## Rhenium-doped crystals: distance to the site's neighbours, change in volume per atom and substitution energy

For 8 rhenium-doped crystals, the table gives the distance to the site's neighbours, change in volume per atom and substitution energy as calculated with HSE06 using the unnamed plane-wave code.

```json
[
  {"crystal": "NbN", "crystal structure": "NiAs type", "defect": "Re-doped, cell of 36 atoms", "mean distance to neighbours (Å)": 2.1400, "change in volume (%)": -0.4, "substitution energy (eV)": 3.8},
  {"crystal": "MoN", "crystal structure": "P6_3mc", "defect": "Re-doped, cell of 32 atoms", "mean distance to neighbours (Å)": 2.1494, "change in volume (%)": -0.1, "substitution energy (eV)": 1.3},
  {"crystal": "SnS", "crystal structure": "Pnma", "defect": "Re-doped, cell of 32 atoms", "mean distance to neighbours (Å)": 2.3782, "change in volume (%)": -1.0, "substitution energy (eV)": 3.3},
  {"crystal": "MoP", "crystal structure": "WC type", "defect": "Re-doped, cell of 36 atoms", "mean distance to neighbours (Å)": 2.4303, "change in volume (%)": -0.2, "substitution energy (eV)": 0.7},
  {"crystal": "Mn2Al", "crystal structure": "I4/mmm", "defect": "Re-doped, cell of 27 atoms", "mean distance to neighbours (Å)": 2.4668, "change in volume (%)": 1.6, "substitution energy (eV)": -1.8},
  {"crystal": "AlRu", "crystal structure": "CsCl type", "defect": "Re-doped, cell of 32 atoms", "mean distance to neighbours (Å)": 2.5525, "change in volume (%)": 0.5, "substitution energy (eV)": 0.3},
  {"crystal": "MnAl12", "crystal structure": "Im-3", "defect": "Re-doped, cell of 52 atoms", "mean distance to neighbours (Å)": 2.6973, "change in volume (%)": 0.8, "substitution energy (eV)": -2.7},
  {"crystal": "Pd", "crystal structure": "fcc", "defect": "Re-doped, cell of 27 atoms", "mean distance to neighbours (Å)": 2.6985, "change in volume (%)": -0.3, "substitution energy (eV)": -0.6}
]
```

At 1.6 %, the change in volume per atom of Re-doped Mn2Al is the largest in the table. That of Re-doped SnS, at -1.0 %, is the smallest. As a rule, the substitution energy is lower where the change in volume per atom is larger, with some exceptions. One exception is Re-doped MoN. It has a larger change in volume per atom than Re-doped Pd, -0.1 % against -0.3 %, but a higher substitution energy, 1.3 eV against -0.6 eV. Crystals that contain aluminium, 3 in number, average 1.0 % in change in volume per atom. The remaining ones average -0.4 %.

All defects are treated as neutral. Their energies refer to atoms exchanged with the pure elements.